Elastic constants C33 across crystals that contain selenium

I ran MACE-MPA-0 calculations in MACE for 16 crystals that contain selenium, and the table collects their elastic constants C33. The mean atomic mass is not a calculated result. It follows from the formula.

```
crystal,structure,C33 (GPa),mean atomic mass (u)
B2SeC,I-42d,344,28.15
Pt6TeSe5,R32,222,141.08
Y2SeC,R-3m,190,67.20
LaGdSeO2,P3m1,183,81.43
Be3HgSeS3,P3m1,181,50.35
In3AgSe2N2,P-4m2,109,79.79
Y4P2Se3,P-6m2,102,72.72
Ge3Se2S,P-3m1,88,67.98
Sr5TeSe4,I4/m,87,88.16
SiSe2,P3_221,80,62.01
Mg5PbSe6,P3m1,68,66.88
Cd2Pb3Te4Se,R-3m,64,143.58
Ga2GeSe,I-42d,55,72.76
Sn5Te2Se3,R-3m,55,108.57
CaZnTeSe,P3m1,55,78.01
ZnSe3C,R-3c,47,62.86
```

The highest elastic constant C33 in the table belongs to B2SeC (344 GPa), the lowest to ZnSe3C (47 GPa). Between elastic constant C33 and mean atomic mass there is no clear pattern in this table. Of the entries, 3 contain carbon. Their mean elastic constant C33 is 194 GPa, while the other crystals come to 104 GPa.